Crystals of two elements and their densities of states near the Fermi level

The densities of states near the Fermi level given below for 6 crystals of two elements were obtained from r2SCAN calculations performed with GPAW. The crystal structures had previously been relaxed with PBEsol. The mean atomic mass is fixed by the chemical formula and is therefore not a result of the calculations.

\begin{tabular}{lrr}
\hline
crystal & DOS within 0.2 eV of the Fermi level (states/eV per atom) & mean atomic mass (u) \\
\hline
NiSi (P6\_3/mmc) & 0.421 & 43 \\
SiSn (R-3m) & 0.196 & 73 \\
CaPd2 (cubic Laves) & 0.486 & 84 \\
TaAl3 (I4/mmm) & 0.362 & 65 \\
YRh5 (P6/mmm) & 1.128 & 101 \\
ZrIr3 (Cu3Au type) & 0.644 & 167 \\
\hline
\end{tabular}

There is a broad tendency for the density of states near the Fermi level to increase with the mean atomic mass: entries with a higher mean atomic mass mostly show a higher density of states near the Fermi level. The trend does not hold for SiSn and NiSi. The mean atomic mass is higher for SiSn (73 u) than for NiSi (43 u), but the density of states near the Fermi level of SiSn, 0.196 states/eV per atom, is lower than the 0.421 states/eV per atom of NiSi. The values of density of states near the Fermi level span the interval between 0.196 states/eV per atom, for SiSn, and 1.128 states/eV per atom, for YRh5.